Calculated mean nearest-neighbour distance, band gap and electron affinity of films with (11-20) faces

Listed below are the mean nearest-neighbour distance, band gap and electron affinity of 10 films with (11-20) faces. All values were obtained from AM05 calculations in SIESTA.

```
crystal          crystal structure    film  mean nearest-neighbour distance (Å)  band gap (eV)  electron affinity (eV)
GaIn2Sb3(11-20)               P3m1   6.8 Å                                2.758            0.3                     4.2
Cd2SeS(11-20)                  R3m   8.4 Å                                2.531            1.7                     4.2
HgCdTe2(11-20)                P3m1   6.9 Å                                2.784            1.7                     3.4
Ca2SbBr(11-20)               P-6m2   5.3 Å                                3.004            1.8                     2.2
SrMgTeSe(11-20)                R3m   6.5 Å                                2.758            2.0                     2.0
AlP(11-20)                wurtzite   3.9 Å                                2.317            2.2                     3.6
ZnTe(11-20)               wurtzite   6.4 Å                                2.611            2.3                     3.0
Zn3Cd2S5(11-20)                R3m   5.9 Å                                2.341            2.5                     3.6
LaLuO3(11-20)                 P3m1   7.5 Å                                2.182            3.2                     0.7
LiTaO3(11-20)                  R-3  10.5 Å                                1.916            4.1                     2.8
```

Ca2SbBr(11-20) has the largest mean nearest-neighbour distance of all entries, 3.004 Å, while LiTaO3(11-20) has the smallest mean nearest-neighbour distance, 1.916 Å. A larger mean nearest-neighbour distance is mostly accompanied by a smaller band gap in this table. Compared with GaIn2Sb3(11-20), Ca2SbBr(11-20) has a larger mean nearest-neighbour distance (3.004 Å against 2.758 Å) and nevertheless a larger band gap (1.8 eV against 0.3 eV). Likewise, the mean nearest-neighbour distance of SrMgTeSe(11-20) (2.758 Å) is larger than that of Cd2SeS(11-20) (2.531 Å), while the band gap of SrMgTeSe(11-20) (2.0 eV) is larger than that of Cd2SeS(11-20) (1.7 eV).